**Calculated elastic constant C11, shear modulus and maximum zone-centre phonon frequency without LO shift for crystals of three elements**

The table holds calculated elastic constant C11, shear modulus and maximum zone-centre phonon frequency without LO shift for 21 crystals of three elements. All runs used MACE-MPA-0 in MACE 0.3.16.

| crystal | structure | C11 (GPa) | shear modulus (GPa) | max. phonon at Γ, no LO shift (cm⁻¹) |
|---|---|---|---|---|
| Al4CoNi | P4/nmm | 171.7 | 47.0 | 303 |
| TiNbC2 | P-3m1 | 401.6 | 115.9 | 576 |
| Ni2AuPb | Heusler | 121.8 | 16.7 | 136 |
| RuBiO3 | R3c | 211.5 | 36.3 | 466 |
| CdPbO3 | cubic perovskite | 205.8 | 30.7 | 712 |
| TaAlPt2 | P4/mmm | 296.8 | 83.3 | 282 |
| Al4CoPt | I422 | 200.0 | 51.1 | 325 |
| TaCo4Mo | P-6m2 | 347.1 | 84.7 | 317 |
| Al2RhMo | P4/mmm | 277.0 | 76.9 | 275 |
| Si2GeSn2 | R3m | 73.5 | 19.6 | 358 |
| Sc3PO7 | R3m | 137.2 | 34.0 | 976 |
| Au2PdSn3 | P-3m1 | 99.4 | 19.5 | 174 |
| KTlI2 | P4/mmm | 30.1 | 6.6 | 110 |
| Nb2BO | R-3m | 349.7 | 82.1 | 507 |
| Co8Ag3Ir3 | P3m1 | 356.8 | 75.3 | 232 |
| TaNbRu2 | P4/mmm | 324.2 | 65.4 | 183 |
| AlCoCu | P3m1 | 213.8 | 55.9 | 283 |
| InNi6Sn | P4/mmm | 228.0 | 75.2 | 236 |
| CrInO3 | R3c | 310.5 | 78.2 | 666 |
| HfSiO4 | F-43m | 125.8 | 20.4 | 1001 |
| AlIn5Pt3 | P3m1 | 120.2 | 24.4 | 207 |

The shear modulus is highest for TiNbC2 and lowest for KTlI2, at 115.9 GPa and 6.6 GPa respectively. I see a tendency for a higher shear modulus to go with a higher elastic constant C11. It is not without exceptions. TaAlPt2 and Co8Ag3Ir3 do not fit the tendency. With 83.3 GPa against 75.3 GPa, TaAlPt2 has the higher shear modulus, while its elastic constant C11 of 296.8 GPa is lower than the 356.8 GPa of Co8Ag3Ir3. Mean shear modulus: 87.8 GPa for the 3 crystals that contain niobium, 46.4 GPa for all others.